## Crystals of space group I-42d that contain sulfur: maximum zone-centre phonon frequency without LO shift and lattice parameter a

This entry collects 11 crystals of space group I-42d that contain sulfur. For each one, the maximum zone-centre phonon frequency without LO shift and lattice parameter a were calculated with PBEsol, and the runs were done in GPAW 26.7.0.

| crystal | max. phonon at Γ, no LO shift (cm⁻¹) | a (Å) |
|---|---|---|
| Be2SeS | 637.1 | 5.00 |
| SiS2 | 541.6 | 5.49 |
| AlAuS2 | 438.9 | 5.57 |
| GeS2 | 401.8 | 5.57 |
| GaCuS2 | 364.4 | 5.31 |
| AgGaS2 | 361.5 | 5.67 |
| GaAuS2 | 357.1 | 5.61 |
| SnS2 | 347.9 | 5.70 |
| KInS2 | 338.6 | 7.16 |
| Ga2GeS | 295.3 | 5.60 |
| Hg2SeS | 263.0 | 6.02 |

Of all entries, KInS2 has the largest lattice parameter a (7.16 Å) and Be2SeS has the smallest lattice parameter a (5.00 Å). As a rough rule in this set, the higher the maximum zone-centre phonon frequency without LO shift, the smaller the lattice parameter a, with some pairs breaking the pattern. A case that breaks the pattern is AlAuS2. Its maximum zone-centre phonon frequency without LO shift of 438.9 cm⁻¹ is higher than the 364.4 cm⁻¹ of GaCuS2, and yet its lattice parameter a, at 5.57 Å, is larger than the 5.31 Å of GaCuS2. Consider SiS2 5.49 Å, GeS2 5.57 Å, SnS2 5.70 Å. Only one element differs between neighbours, moving down a group, and the lattice parameter a grows at each step.